**Computed degree of spin polarisation near the Fermi level, density of states near the Fermi level and net spin moment per atom of selected crystals of three elements**

For 19 crystals of three elements, the table lists degree of spin polarisation near the Fermi level, density of states near the Fermi level and net spin moment per atom as calculated at the r2SCAN level in the unnamed code. The geometries come from a prior relaxation with LDA. The mean atomic mass needs no calculation. I derived it from the formula of each crystal.

| crystal | structure | degree of spin polarisation (%) | mean atomic mass (u) | DOS within 0.2 eV of the Fermi level (states/eV per atom) | net moment per atom (μB) |
|---|---|---|---|---|---|
| TiVO4 | Cmmm | 100.00 | 27.1 | 0.440 | 0.17 |
| HfVO4 | P-4m2 | 100.00 | 48.9 | 0.201 | 0.17 |
| TiGaO3 | R3c | 99.99 | 33.1 | 0.531 | 0.20 |
| TiAlO3 | R3c | 100.00 | 24.6 | 0.504 | 0.20 |
| YTiO3 | R3c | 99.98 | 37.0 | 0.266 | 0.20 |
| CoNiC2 | P4/mmm | 12.00 | 35.4 | 0.491 | 0.29 |
| CoNiCu2 | P4mm | 57.83 | 61.2 | 0.626 | 0.57 |
| TiVO3 | R3c | 24.47 | 29.4 | 0.357 | 0.59 |
| AlCo2Mo | Heusler | 92.12 | 60.2 | 0.560 | 0.74 |
| CoNi2O3 | Immm | 21.23 | 37.4 | 0.289 | 1.09 |
| Co2Ni2Pd | I4mm | 64.08 | 68.3 | 0.823 | 1.10 |
| Co4Ni3Cu | Pmmm | 60.04 | 59.4 | 0.687 | 1.19 |
| MnZnS2 | P4/mmm | 27.65 | 46.1 | 0.192 | 1.19 |
| Co5Pd2Pt | P3m1 | 57.28 | 87.8 | 0.780 | 1.24 |
| Cr2SeO | P-4m2 | 5.43 | 49.7 | 0.113 | 1.48 |
| Fe2SeO | I-4m2 | 45.05 | 51.7 | 0.640 | 1.78 |
| Mn2CoRu | Pmmm | 36.23 | 67.5 | 0.948 | 1.87 |
| Mn2SeO | I-4m2 | 31.34 | 51.2 | 0.421 | 1.92 |
| Mn2CoPd | Pmmm | 41.57 | 68.8 | 0.754 | 2.29 |

Although the net spin moment per atom of CoNi2O3 (1.09 μB) is close to that of Co2Ni2Pd (1.10 μB), their values of mean atomic mass, 37.4 u and 68.3 u, are well separated. As a rule, a larger net spin moment per atom goes with a higher mean atomic mass in this table, with some exceptions. TiVO3 goes against this. Its net spin moment per atom is larger than that of HfVO4 (0.59 μB against 0.17 μB), yet its mean atomic mass is lower (29.4 u against 48.9 u).